## Calculated density of states near the Fermi level and outward shift of the neighbours for point defects in crystals that contain nitrogen

We calculated the density of states near the Fermi level and outward shift of the neighbours of 10 point defects in crystals that contain nitrogen with r2SCAN, using VASP 6.6.1. The results are collected in the table.

```
crystal     crystal structure                                               defect  DOS within 0.4 eV of the Fermi level (states/eV per atom)  mean outward shift of neighbours (Å)
ScZr2InN4                 R3m           Zr vacancy (site 2 of 2), cell of 31 atoms                                                      0.122                                  0.12
Hf2Ti4C3N3                 Cm  C vacancy (next to 1 Hf and 5 Ti), cell of 35 atoms                                                      0.282                                  0.11
HfTiCN                  I-4m2  C vacancy (next to 2 Hf and 4 Ti), cell of 31 atoms                                                      0.296                                  0.11
ZrHfN2                  P-6m2                         Zr vacancy, cell of 35 atoms                                                      0.243                                  0.10
TaNb3N4                  Pmm2                         Ta vacancy, cell of 31 atoms                                                      0.238                                  0.10
W2MoN3                    R32                          W vacancy, cell of 23 atoms                                                      0.421                                  0.07
Zr2Ti2CN3                 R3m  N vacancy (next to 3 Ti and 3 Zr), cell of 31 atoms                                                      0.336                                  0.06
HfTi2N3                I4/mmm  N vacancy (next to 4 Hf and 2 Ti), cell of 29 atoms                                                      0.389                                  0.02
W4MoN5                  P-6m2            N vacancy (site 3 of 3), cell of 39 atoms                                                      0.466                                 -0.04
SrN2                   I4/mmm                          N vacancy, cell of 23 atoms                                                      0.520                                 -0.51
```

The outward shift of the neighbours ranged from -0.51 Å for the N vacancy in SrN2 to 0.12 Å for the Zr vacancy in ScZr2InN4. There was a general trend in the table for the density of states near the Fermi level to be lower when the outward shift of the neighbours was larger. The trend did not hold for the C vacancy in Hf2Ti4C3N3 and the Ta vacancy in TaNb3N4: the C vacancy in Hf2Ti4C3N3 had the larger outward shift of the neighbours (0.11 Å, against 0.10 Å for the Ta vacancy in TaNb3N4), but its density of states near the Fermi level, 0.282 states/eV per atom, was higher than that of the Ta vacancy in TaNb3N4, 0.238 states/eV per atom. Likewise, the C vacancy in HfTiCN had a larger outward shift of the neighbours than the Zr vacancy in ZrHfN2, 0.11 Å as opposed to 0.10 Å, while the density of states near the Fermi level of the C vacancy in HfTiCN was higher than that of the Zr vacancy in ZrHfN2, 0.296 states/eV per atom as opposed to 0.243 states/eV per atom.